Take 8 crystals that contain selenium. Their density, mean nearest-neighbour distance and band gap, as listed below, were obtained from WC calculations in GPAW. Keep in mind that the mean atomic mass is not computed. It is fixed by the formula.

```
crystal     structure  density (g/cm³)  mean nearest-neighbour distance (Å)  mean atomic mass (u)  band gap (eV)
NaSeCN            R3m             2.44                                1.694                  32.0            3.2
ZnBeSe2           R3m             4.91                                2.280                  58.1            2.2
Mg2Zn2SeS3       Amm2             3.40                                2.378                  44.3            2.1
KNaSe            Pnma             2.83                                3.044                  47.0            2.1
Zn2SeS         Pmc2_1             4.85                                2.350                  60.4            1.6
In2CdSe4        P-42m             5.55                                2.610                  94.0            0.8
Cd2HgTe2Se      I-4m2             6.55                                2.731                 126.6            0.0
GaAuSe2         I-42d             7.20                                2.485                 106.2            0.0
```

GaAuSe2 has the highest density here, 7.20 g/cm³. NaSeCN has the lowest, 2.44 g/cm³. Put the mean atomic mass next to the density. Where the mean atomic mass is higher, the density is mostly higher as well.

KNaSe and Mg2Zn2SeS3 break the pattern. The mean atomic mass of KNaSe is higher: 47.0 u against 44.3 u. But its density is lower: 2.83 g/cm³ against 3.40 g/cm³. Density is mean atomic mass over volume per atom. KNaSe has the heavier atoms. But its volume per atom is 27.59 Å³, against 21.66 Å³ for Mg2Zn2SeS3. That difference is big enough to make KNaSe less dense than Mg2Zn2SeS3.

These numbers do not show which crystals can actually be made. A few of them exist only on paper.